For 14 crystals of space group I4/mmm we compute the density, volume per atom and maximum atomic spin moment with PBEsol in GPAW 26.7.0. The table gives the values. The column for the mean atomic mass follows from each formula and needs no calculation.

| crystal | density (g/cm³) | volume per atom (Å³) | max. spin moment of an atom (μB) | mean atomic mass (u) |
|---|---|---|---|---|
| FeP | 5.755 | 12.5 | 1.71 | 43.4 |
| Cs2CuF4 | 5.210 | 18.5 | 0.71 | 57.9 |
| VCo3 | 8.842 | 10.7 | 1.00 | 56.9 |
| Mn2FeCo5 | 8.578 | 11.1 | 2.78 | 57.5 |
| Mn2Fe2Co10NiPd | 9.379 | 10.8 | 2.70 | 61.0 |
| Y2NiO4 | 6.014 | 11.9 | 0.57 | 42.9 |
| LaMn2Si2 | 6.128 | 16.5 | 1.76 | 61.0 |
| Mn3Ga | 8.073 | 12.1 | 2.49 | 58.6 |
| K2NiO2 | 2.906 | 19.3 | 1.26 | 33.8 |
| Rb3MnF6 | 3.760 | 18.8 | 3.59 | 42.5 |
| MnCo4Ni2Pt | 11.039 | 11.3 | 2.89 | 75.4 |
| MnCo5Pd2 | 9.805 | 11.9 | 2.98 | 70.3 |
| Fe | 8.966 | 10.3 | 1.26 | 55.8 |
| MnCo2Ni4Pt | 11.036 | 11.3 | 3.09 | 75.3 |

In most cases a larger volume per atom comes with a lower density. A comparison of MnCo4Ni2Pt and Fe runs against this tendency. MnCo4Ni2Pt has the larger volume per atom of the two (11.3 Å³ against 10.3 Å³), while its density (11.039 g/cm³) is higher than that of Fe (8.966 g/cm³).

Density is mean atomic mass over volume per atom. For MnCo4Ni2Pt the volume per atom is larger than for Fe, but the mean atomic mass is also larger, 75.4 u against 55.8 u. This heavier mass makes MnCo4Ni2Pt the denser crystal. Another exception concerns MnCo5Pd2 and Mn2FeCo5. The volume per atom of MnCo5Pd2 reaches 11.9 Å³, while that of Mn2FeCo5 is 11.1 Å³, but the density of MnCo5Pd2 is higher at 9.805 g/cm³ compared with 8.578 g/cm³ for Mn2FeCo5. Although the atoms of MnCo5Pd2 take up more room than those of Mn2FeCo5, MnCo5Pd2 has the higher density. Its mean atomic mass of 70.3 u exceeds the 57.5 u of Mn2FeCo5 enough to outweigh the larger volume, since density equals mean atomic mass over volume per atom. The largest value of the volume per atom belongs to K2NiO2 (19.3 Å³) and the smallest to Fe (10.3 Å³).